**Calculated volume per atom and effective electron mass of crystals that contain tellurium**

Each row of the table belongs to one of 9 crystals that contain tellurium and gives volume per atom and effective electron mass, calculated with LDA in CP2K.

<table>
<tr><th>crystal</th><th>structure</th><th>volume per atom (Å³)</th><th>electron mass (mₑ)</th></tr>
<tr><td>MoTeSe</td><td>C2/m</td><td>22.393</td><td>0.53</td></tr>
<tr><td>YInAg2Te4</td><td>I-4</td><td>33.604</td><td>0.19</td></tr>
<tr><td>KYTe2</td><td>R-3m</td><td>32.822</td><td>0.40</td></tr>
<tr><td>Mg3CdTe4</td><td>Pm</td><td>33.235</td><td>0.13</td></tr>
<tr><td>Al8Te3Se3S2</td><td>P3m1</td><td>25.373</td><td>0.53</td></tr>
<tr><td>AlInTeSe</td><td>Pm</td><td>28.931</td><td>0.12</td></tr>
<tr><td>Zn6Te2Se3S</td><td>P3m1</td><td>23.082</td><td>0.09</td></tr>
<tr><td>ZnCd2HgTe4</td><td>Pm</td><td>31.995</td><td>0.04</td></tr>
<tr><td>CaTe</td><td>rock salt</td><td>30.222</td><td>0.30</td></tr>
</table>

Of the crystals in the table, YInAg2Te4 has the largest volume per atom, 33.604 Å³, and MoTeSe the smallest volume per atom, 22.393 Å³. Here, knowing the effective electron mass of a crystal says little about its volume per atom. For the 4 crystals that contain selenium, the mean volume per atom comes to 24.945 Å³. The other crystals give a mean of 32.376 Å³.

Compared with measurement, LDA usually underestimates volumes slightly and therefore overestimates densities slightly.